Table of density of states near the Fermi level, surface energy and work function for films that contain oxygen

Here we collect 9 films that contain oxygen and list their density of states near the Fermi level, surface energy and work function. All values were calculated with PBE, using Quantum ESPRESSO 7.5.

| crystal | crystal structure | film | DOS within 0.2 eV of the Fermi level (states/eV per atom) | surface energy (J/m²) | work function (eV) |
|---|---|---|---|---|---|
| NaFeO2(11-20) | R-3m | 7.6 Å | 0.26 | 0.657 | 3.3 |
| LiTiO2(110) | P4/mmm | 10.5 Å | 0.28 | 0.714 | 2.3 |
| TiNbO4(100) | I-4m2 | 5.9 Å | 0.32 | 0.640 | 3.7 |
| LiLaVO4(100) | P4/nmm | 7.6 Å | 0.32 | 0.731 | 2.8 |
| HfVO4(010) | Cmmm | 10.0 Å | 0.36 | 0.619 | 5.0 |
| Nb2CO(10-10) | R-3m | 3.7 Å | 0.45 | 1.880 | 3.8 |
| Hf3WO8(010) | Cmmm | 6.9 Å | 0.52 | 0.733 | 3.2 |
| CoPtO2(11-20) | R-3m | 5.7 Å | 0.61 | 1.572 | 4.9 |
| RhIrO4(010) | Cmmm | 12.9 Å | 0.68 | 1.135 | 6.2 |

On the whole, work function and density of states near the Fermi level move in the same direction here. Crystals with a larger work function mostly show a higher density of states near the Fermi level. The tendency does not hold everywhere. Take NaFeO2(11-20) and LiLaVO4(100): NaFeO2(11-20) has the larger work function, 3.3 eV against 2.8 eV, but its density of states near the Fermi level of 0.26 states/eV per atom is lower than the 0.32 states/eV per atom of LiLaVO4(100). The work function runs from 2.3 eV for LiTiO2(110) up to 6.2 eV for RhIrO4(010).